For 21 elemental crystals, we calculated the bulk modulus and mean nearest-neighbour distance with PBEsol as implemented in the unnamed code.

```
crystal	bulk modulus (GPa)	mean nearest-neighbour distance (Å)
K (bcc)	3.73	4.5181
Na (I4/mmm)	7.90	3.6123
Li (hcp)	13.61	3.0541
La (hcp)	26.38	3.6524
La (P6_3/mmc)	26.75	3.6163
In (hcp)	43.85	3.3076
In (P6_3/mmc)	44.40	3.3009
In (fcc)	44.91	3.3084
Sc (fcc)	53.97	3.2189
Sc (P6/mmm)	55.98	3.0063
Ge (I4/mmm)	61.77	2.4477
Ge (diamond)	67.21	2.4577
Sb (bcc)	70.25	3.2289
Al (hcp)	79.16	2.8402
Si (diamond)	93.77	2.3529
Pa (I4/mmm)	108.85	3.1387
Ag (hcp)	118.43	2.8501
Cr (bcc)	283.17	2.4371
Ru (fcc)	341.16	2.6651
C (diamond)	450.25	1.5390
C (P6_3/mmc)	450.45	1.5344
```

There is a tendency for the bulk modulus to be lower where the mean nearest-neighbour distance is larger. In (fcc) and Li run against this tendency. In (fcc) has the larger mean nearest-neighbour distance of the two (3.3084 Å against 3.0541 Å), yet its bulk modulus is higher (44.91 GPa against 13.61 GPa).

The comparison of Pa with Ge (I4/mmm) also departs from the tendency. The mean nearest-neighbour distance is 3.1387 Å for Pa and 2.4477 Å for Ge (I4/mmm), so it is larger for Pa. The bulk modulus of Pa, 108.85 GPa, is nonetheless higher than the 61.77 GPa obtained for Ge (I4/mmm). Across the table, the mean nearest-neighbour distance spans from 1.5344 Å for C (P6_3/mmc) up to 4.5181 Å for K. Despite a similar mean nearest-neighbour distance, 2.4577 Å for Ge (diamond) and 2.4371 Å for Cr, the two crystals differ clearly in bulk modulus: 67.21 GPa against 283.17 GPa.